# On the surface energy and electron affinity of films that contain hydrogen

The table lists the surface energy and electron affinity of 6 films that contain hydrogen, calculated with PBE in SIESTA.

| crystal | crystal structure | film | surface energy (J/m²) | electron affinity (eV) |
|---|---|---|---|---|
| Sr2PH(11-20) | P3m1 | 4.4 Å | 0.55 | 1.13 |
| RbKH2(11-20) | R-3m | 6.2 Å | 0.32 | 0.73 |
| LaH2F(11-20) | P6/mmm | 4.1 Å | 0.47 | 1.48 |
| LiH(110) | rock salt | 14.1 Å | 0.81 | 1.16 |
| BaHCl(100) | P4/nmm | 4.4 Å | 0.40 | 1.00 |
| CaH2(010) | Pnma | 7.1 Å | 0.66 | 1.14 |

A higher surface energy tended to go with a larger electron affinity. CaH2(010) and LaH2F(11-20) went against this. CaH2(010) had the higher surface energy, 0.66 J/m² against 0.47 J/m², but its electron affinity, 1.14 eV, was smaller than the 1.48 eV of LaH2F(11-20).